## Table of band gap, ionisation energy and electron affinity for films with (100) faces

This table holds 13 films with (100) faces. Each row gives the band gap, ionisation energy and electron affinity, calculated with HSE06 in the unnamed plane-wave code. We take the structures as relaxed with r2SCAN.

| crystal | crystal structure | film | band gap (eV) | ionisation energy (eV) | electron affinity (eV) |
|---|---|---|---|---|---|
| Sc2GaN3(100) | Cmc2_1 | 10.7 Å | 1.886 | 3.45 | 1.568 |
| Mg4NiO5(100) | C2/m | 12.8 Å | 0.453 | 4.08 | 3.624 |
| YSc4N5(100) | C2/m | 18.8 Å | 1.155 | 4.28 | 3.124 |
| IrSnSe(100) | P2_1/c | 11.8 Å | 0.507 | 4.32 | 3.817 |
| GaIn4Sb5(100) | I-4m2 | 9.3 Å | 1.171 | 4.86 | 3.688 |
| Cu2SnTe3(100) | Imm2 | 4.3 Å | 1.019 | 5.08 | 4.062 |
| In2AgAsSe2(100) | I-4m2 | 4.3 Å | 1.120 | 5.10 | 3.977 |
| FeAsSe(100) | P2_1/c | 10.7 Å | 1.006 | 5.42 | 4.417 |
| ZnHg2TeS2(100) | Imm2 | 6.4 Å | 2.073 | 6.07 | 3.993 |
| Ag2S3(100) | Fdd2 | 9.0 Å | 1.648 | 6.14 | 4.488 |
| Li2MgZrO4(100) | I-4m2 | 4.2 Å | 5.081 | 6.26 | 1.179 |
| ThHfSi2O8(100) | I-4m2 | 3.4 Å | 5.200 | 8.02 | 2.820 |
| ZrTiO4(100) | Pmma | 3.9 Å | 4.546 | 8.15 | 3.603 |

The ionisation energy of ZrTiO4(100) is 8.15 eV. This is the highest value here. The lowest value belongs to Sc2GaN3(100), at 3.45 eV. As a rule, a larger band gap comes with a higher ionisation energy. The rule is a tendency, not a law. An exception is Sc2GaN3(100) against FeAsSe(100). Its band gap is larger (1.886 eV against 1.006 eV), yet its ionisation energy is lower (3.45 eV against 5.42 eV). The 4 crystals that contain oxygen have a mean ionisation energy of 6.63 eV. The others have a mean of 4.97 eV.